Listed here are the density of states near the Fermi level, mean nearest-neighbour distance and formation energy of 17 crystals that contain gold. Each value was computed with PBEsol in GPAW.

| crystal | structure | DOS within 0.2 eV of the Fermi level (states/eV per atom) | mean nearest-neighbour distance (Å) | formation energy (eV/atom) |
|---|---|---|---|---|
| AuBi | P4/mmm | 0.417 | 3.1132 | 0.04 |
| Ag3Au3Sn2 | P-6m2 | 0.264 | 2.9336 | -0.08 |
| AuSn2Bi | P-3m1 | 0.465 | 2.9267 | -0.07 |
| Hf2In3Au3 | Amm2 | 0.498 | 2.9035 | -0.28 |
| In4Au | I4_1/a | 0.409 | 2.8468 | -0.12 |
| Al3Ga3Au2 | P-4m2 | 0.345 | 2.8268 | -0.09 |
| Nb3Au2 | I4/mmm | 0.681 | 2.8234 | -0.19 |
| Au3SnSb | P2/m | 0.332 | 2.7789 | -0.06 |
| In3CuAu2 | P3m1 | 0.374 | 2.7215 | 0.02 |
| InAuPd | half-Heusler | 0.441 | 2.7095 | -0.12 |
| CuAu2Sn | P2_1/m | 0.283 | 2.7083 | -0.08 |
| In2NiAg2Au | P3m1 | 0.298 | 2.7062 | -0.06 |
| CuAu2Sn | P4mm | 0.277 | 2.7013 | -0.06 |
| AuGe2 | fluorite | 0.517 | 2.6884 | 0.05 |
| AlCu2Au | F-43m | 0.263 | 2.6110 | -0.23 |
| Zn2Fe3Au | P-3m1 | 0.635 | 2.4781 | 0.02 |
| InAuS2 | P3m1 | 0.189 | 2.4607 | -0.24 |

Nb3Au2 has the highest density of states near the Fermi level in the table, 0.681 states/eV per atom. InAuS2 has the lowest density of states near the Fermi level, 0.189 states/eV per atom. Sorting these crystals by density of states near the Fermi level gives no clear order in mean nearest-neighbour distance. Averaged over the 4 crystals that contain copper, the density of states near the Fermi level is 0.299 states/eV per atom. For the others it is 0.422 states/eV per atom.